Computed substitution energy and change in volume per atom across zinc-doped crystals

The table below lists the substitution energy and change in volume per atom of 15 zinc-doped crystals, all calculated with PBEsol in GPAW.

```
crystal   crystal structure                                                               defect  substitution energy (eV)  change in volume (%)
MgCdTe2                 R3m   Zn-doped, −2% biaxial strain in the (0001) plane, cell of 28 atoms                     0.851                -0.817
Ga3Sb2As               Imm2                                           Zn-doped, cell of 30 atoms                     0.383                -0.680
AlIn3P4                 R3m                                           Zn-doped, cell of 32 atoms                     1.279                -0.409
AlInAs2               P-4m2                                           Zn-doped, cell of 32 atoms                     0.565                -0.250
Ga2TeS2              I4_1md                                           Zn-doped, cell of 30 atoms                     0.936                -0.306
CdSe            zinc blende                                           Zn-doped, cell of 32 atoms                    -0.143                -1.382
LiBeCuIr              F-43m                                           Zn-doped, cell of 32 atoms                    -0.292                 0.651
GaInSb2                 R3m                                           Zn-doped, cell of 28 atoms                     0.355                -1.173
Cd6SeS5                  Cm                                           Zn-doped, cell of 36 atoms                    -0.288                -1.269
GaInAu         half-Heusler                                           Zn-doped, cell of 24 atoms                     0.202                -1.644
Ga2HgTe4                I-4                                           Zn-doped, cell of 35 atoms                     0.538                -0.888
Ga3AlAs4               I222  Zn-doped, +0.5% biaxial strain in the (100) plane, cell of 32 atoms                     0.944                -0.490
Al2CoO4              spinel                                           Zn-doped, cell of 28 atoms                    -2.102                 0.046
Be4GaRe               F-43m                                           Zn-doped, cell of 24 atoms                     0.297                -0.411
TlMo3Te3             P6_3/m                                           Zn-doped, cell of 28 atoms                     1.044                -1.292
```

Among the crystals in the table, Zn-doped LiBeCuIr has the largest change in volume per atom at 0.651 %, and Zn-doped GaInAu has the smallest at -1.644 %. Knowing the change in volume per atom of a crystal here tells you little about its substitution energy. For the defect energies, the defects are neutral and atoms are taken from or returned to the pure elements.